**Crystals that contain cobalt: net spin moment per atom and volume per atom**

The table lists the net spin moment per atom and volume per atom of 16 crystals that contain cobalt, calculated with PBE+U in VASP.

\begin{tabular}{lrr}
\hline
crystal & net moment per atom (μB) & volume per atom (Å³) \\
\hline
LiAl3Co2O8 (R3m) & 0.143 & 9.54 \\
Na4Cr3CoO8 (P2/m) & 0.187 & 10.45 \\
Mg3Cr8CoO16 (Cm) & 0.107 & 10.85 \\
Fe2CoBO5 (P-1) & 0.667 & 11.29 \\
NaCo3O2F6 (P2\_1/c) & 0.000 & 11.47 \\
La2GaCoO6 (R-3) & 0.000 & 11.67 \\
Cd2CoWO6 (P2\_1/c) & 0.300 & 11.99 \\
TiMnCoO4 (Cmcm) & 0.286 & 12.40 \\
Co3P2O9 (I4cm) & 0.214 & 13.25 \\
Na4CoAuO5 (Cmcm) & 0.000 & 13.51 \\
Na2Nb4Co2O13 (C2/m) & 0.286 & 13.95 \\
CaCo2C2O7 (R32) & 0.000 & 14.89 \\
CaLaCoO4 (P2\_12\_12\_1) & 0.286 & 14.94 \\
Zr2CoAgF11 (P-1) & 0.200 & 15.28 \\
K2CoSe2O6 (C2/m) & 0.000 & 15.57 \\
Gd12AlGaCo4 (Immm) & 4.875 & 25.55 \\
\hline
\end{tabular}

Volume per atom and net spin moment per atom show no systematic correlation here.